Computed band gaps of crystals that contain oxygen

Tabulated are calculated band gaps (r2SCAN, GPAW 26.7.0) for 16 crystals that contain oxygen. All crystal structures had been relaxed with PBEsol prior to these calculations. Unlike the other columns, the mean atomic mass is fixed by the formula alone.

| crystal | structure | band gap (eV) | mean atomic mass (u) |
|---|---|---|---|
| Ga2CO | P3m1 | 0.00 | 42 |
| Sr2TiBiO6 | P4/mmm | 0.00 | 53 |
| Mg2Zn3Cd3O8 | Pm | 0.98 | 44 |
| MgZnO2 | P-6m2 | 1.79 | 30 |
| YBi2ClO4 | P4/mmm | 1.83 | 76 |
| Na3Co3GeO8 | P2/m | 1.84 | 30 |
| TaSbO5 | Pm | 1.96 | 55 |
| AgReO4 | I4_1/a | 2.06 | 60 |
| Ca2HfPbO6 | I4/m | 2.85 | 56 |
| AlInO3 | R3c | 3.10 | 38 |
| BaSrZr2O6 | Pmm2 | 3.85 | 50 |
| SrZrAl2O6 | R32 | 4.01 | 33 |
| Sr2ZrHfO6 | P4/m | 4.06 | 54 |
| CsAlSiO4 | Pnc2 | 4.49 | 36 |
| LiTaO3 | C2/m | 4.70 | 47 |
| SiGeO4 | F-43m | 5.04 | 27 |

For SrZrAl2O6 and Sr2ZrHfO6, the band gaps are close (4.01 eV, 4.06 eV), the mean atomic masses distinctly apart (33 u, 54 u). Band gap and mean atomic mass show no clear relation in this table. A mean band gap of 3.97 eV holds for the 3 crystals that contain zirconium, compared with 2.36 eV for the others.